# Minimum direct gap and lattice parameter a of crystals of space group Pmmn

Calculated values of minimum direct gap and lattice parameter a for 6 crystals of space group Pmmn are collected in the table. The calculations used rev-vdW-DF2 in VASP. Unlike the other columns, the mean atomic mass comes from the formula, not from the calculations.

```
crystal  minimum direct gap (eV)   a (Å)  mean atomic mass (u)
WMoSe4                     1.128  3.3032                    99
InBN2                      0.560  2.8605                    38
WMoS4                      1.464  3.1691                    68
WMoTe4                     0.825  3.5356                   132
Sb2O3                      1.213  3.3820                    58
AlBN2                      3.714  2.7685                    16
```

On the whole, the crystals with a larger lattice parameter a are also those with a higher mean atomic mass, with some exceptions. Compare Sb2O3 with WMoSe4: Sb2O3 has the larger lattice parameter a, 3.3820 Å against 3.3032 Å, and still its mean atomic mass (58 u) is lower than that of WMoSe4 (99 u).